**Density and mean nearest-neighbour distance for a set of crystals of space group Imm2**

The table lists the density and mean nearest-neighbour distance of 9 crystals of space group Imm2, calculated with rev-vdW-DF2 in VASP. Unlike the other columns, the mean atomic mass comes from the formula alone.

```
crystal      density (g/cm³)  mean atomic mass (u)  mean nearest-neighbour distance (Å)
VWMo2S8                 5.36                 56.93                                 2.39
Ge3C                    5.51                 57.48                                 2.03
Mo2Te3S                 7.08                101.13                                 2.62
ReMo3Te8                8.16                124.57                                 2.71
Mo2TeSe3                7.08                 92.74                                 2.57
AlPd3Pb2Cl2             7.61                103.94                                 2.63
Ta3NbS8                 6.49                 74.35                                 2.47
AlB3AsN3                3.10                 22.04                                 1.56
Pt3WTe8                 9.47                149.16                                 2.72
```

A larger mean nearest-neighbour distance tends to go with a higher mean atomic mass. VWMo2S8 and Ge3C run against this: VWMo2S8 has the larger mean nearest-neighbour distance (2.39 Å against 2.03 Å), yet its mean atomic mass is lower (56.93 u against 57.48 u). The mean nearest-neighbour distance ranges from 1.56 Å for AlB3AsN3 to 2.72 Å for Pt3WTe8.